# Band gap, transverse speed of sound, elastic constant C44 and Young's modulus across crystals that contain tantalum

This section reports the band gap, transverse speed of sound, elastic constant C44 and Young's modulus of 6 crystals that contain tantalum. The values were computed at the r2SCAN level using the unnamed code.

\begin{tabular}{lrrrr}
\hline
crystal & band gap (eV) & transverse speed of sound (km/s) & C44 (GPa) & Young's modulus (GPa) \\
\hline
NaTaO3 (cubic perovskite) & 2.8 & 4.2 & 85.5 & 307 \\
TaAgO3 (cubic perovskite) & 2.4 & 3.4 & 69.1 & 266 \\
KTaO3 (cubic perovskite) & 2.6 & 4.4 & 107.7 & 334 \\
TaMoN2 (P-6m2) & 0.0 & 4.0 & 156.6 & 501 \\
LiTaO3 (cubic perovskite) & 2.9 & 4.2 & 74.9 & 289 \\
TaN (rock salt) & 0.0 & 2.8 & 53.2 & 315 \\
\hline
\end{tabular}

The series LiTaO3 2.9 eV, NaTaO3 2.8 eV, KTaO3 2.6 eV shows the band gap decreasing steadily as one element moves down its group. Where the band gap is larger, the transverse speed of sound is mostly higher too. The tendency does not hold for LiTaO3 and KTaO3: LiTaO3 has the larger band gap, 2.9 eV against 2.6 eV, but a lower transverse speed of sound, 4.2 km/s against 4.4 km/s.